Maximum gap near the Fermi level, change in volume per atom and distance to the site's neighbours across a set of point defects in crystals that contain indium

None of the values in this table are measured. The maximum gap near the Fermi level, change in volume per atom and distance to the site's neighbours of these 10 point defects in crystals that contain indium come from PBEsol calculations carried out in the unnamed code.

| crystal | crystal structure | defect | max. gap near the Fermi level (eV) | change in volume (%) | mean distance to neighbours (Å) |
|---|---|---|---|---|---|
| InF3 | R-3c | 12.5% Sn | 3.57 | 2.2 | 2.07 |
| ScGaInN3 | P3m1 | 3.7% O | 1.63 | 0.5 | 2.27 |
| Li2In2SeS3 | C2 | 12.5% Sn | 1.31 | 0.7 | 2.61 |
| In2S3 | R-3c | 25% Y | 1.23 | 3.3 | 2.71 |
| ScInCu2O4 | P-3m1 | Cd-doped, −1% biaxial strain in the (0001) plane, cell of 32 atoms | 1.21 | 0.3 | 2.25 |
| In2CdO4 | spinel | 12.5% Ga | 0.98 | -2.4 | 2.04 |
| InAgSe2O8 | C2/m | S-doped, cell of 48 atoms | 0.83 | 2.5 | 2.11 |
| InAlN2 | Cm | C-doped, cell of 32 atoms | 0.71 | 0.8 | 2.08 |
| Ga3In2N5 | R3m | 12.5% Sn | 0.28 | 0.2 | 2.06 |
| In2O3 | R-3c | 25% Cu | 0.25 | -6.7 | 2.03 |

As a rule, the crystals with a larger distance to the site's neighbours also have a larger change in volume per atom, though the rule is not strict. A counterexample is ScGaInN3 with 3.7% O, which has a larger distance to the site's neighbours than InF3 with 12.5% Sn (2.27 Å against 2.07 Å) and still a change in volume per atom that is smaller (0.5 % against 2.2 %). The distance to the site's neighbours runs from 2.03 Å for In2O3 with 25% Cu up to 2.71 Å for In2S3 with 25% Y.